The table below lists the band gap, ionisation energy and electron affinity of 10 films with (11-20) faces, all of which I calculated with PBEsol+D3 in GPAW. The crystal structures used here had already been relaxed with PBE.

| crystal | crystal structure | film | band gap (eV) | ionisation energy (eV) | electron affinity (eV) |
|---|---|---|---|---|---|
| Ca2HN(11-20) | P-3m1 | 5.3 Å | 0.80 | 2.6 | 1.824 |
| InCuO2(11-20) | R-3m | 10.1 Å | 0.20 | 4.7 | 4.502 |
| MgSiN2(11-20) | P3m1 | 9.3 Å | 1.71 | 4.8 | 3.056 |
| GaInAs2(11-20) | R3m | 8.4 Å | 0.93 | 5.0 | 4.077 |
| AlGaInAs3(11-20) | P3m1 | 6.2 Å | 0.41 | 5.2 | 4.759 |
| Ga2AsN(11-20) | R3m | 3.6 Å | 2.11 | 5.4 | 3.251 |
| Ga2PN(11-20) | P3m1 | 7.1 Å | 1.03 | 5.4 | 4.372 |
| MgZnCdTe3(11-20) | P3m1 | 9.1 Å | 1.76 | 5.5 | 3.745 |
| CdHgSeS(11-20) | R3m | 8.6 Å | 1.00 | 5.7 | 4.706 |
| LiAlO2(11-20) | R-3m | 12.7 Å | 3.61 | 5.9 | 2.283 |

Crystals with a higher ionisation energy mostly have a larger band gap as well, though this is a tendency and not a strict rule. For CdHgSeS(11-20) and Ga2AsN(11-20), the relation is reversed. The ionisation energy of CdHgSeS(11-20) is higher (5.7 eV against 5.4 eV), but its band gap is smaller (1.00 eV against 2.11 eV).

The comparison of AlGaInAs3(11-20) with MgSiN2(11-20) breaks the tendency too: AlGaInAs3(11-20) has a higher ionisation energy, 5.2 eV rather than 4.8 eV, but a band gap that is smaller, 0.41 eV rather than 1.71 eV. I found the highest ionisation energy for LiAlO2(11-20), at 5.9 eV, while the lowest belongs to Ca2HN(11-20), at 2.6 eV.